This table covers 12 films that contain nickel. For each of them it gives the surface energy and mean nearest-neighbour distance. The values come from SevenNet-0 calculations run in SevenNet.

| crystal | crystal structure | film | surface energy (J/m²) | mean nearest-neighbour distance (Å) |
|---|---|---|---|---|
| Ni3Sn4(001) | C2/m | 10.0 Å | 0.6 | 2.554 |
| NiSi2(111) | fluorite | 15.6 Å | 0.8 | 2.333 |
| NiCu(10-10) | R-3m | 5.1 Å | 1.7 | 2.425 |
| ZrNi4As2(001) | P4_2/mnm | 5.6 Å | 1.4 | 2.403 |
| FeNi(110) | P4/mmm | 3.5 Å | 1.8 | 2.436 |
| FeNi3(111) | Cu3Au type | 4.0 Å | 1.8 | 2.411 |
| TiGaNi(10-10) | P-62m | 11.6 Å | 1.7 | 2.472 |
| Ni2SiGe(100) | Pmn2_1 | 8.4 Å | 1.3 | 2.300 |
| Al3Ni2Pt(100) | Cmmm | 8.3 Å | 1.0 | 2.488 |
| Ni2Ge(001) | Pnma | 10.9 Å | 1.4 | 2.389 |
| NiPt3Si4(010) | P2_1/m | 3.5 Å | 0.9 | 2.313 |
| FeCoNi(100) | I4mm | 6.2 Å | 2.2 | 2.436 |

No crystal in the table exceeds the surface energy of FeCoNi(100), which is 2.2 J/m². None falls below that of Ni3Sn4(001), which is 0.6 J/m². No clear tendency links the surface energy to the mean nearest-neighbour distance here. Taken together, the 3 crystals that contain iron average 1.9 J/m² in surface energy. The remaining crystals average 1.2 J/m².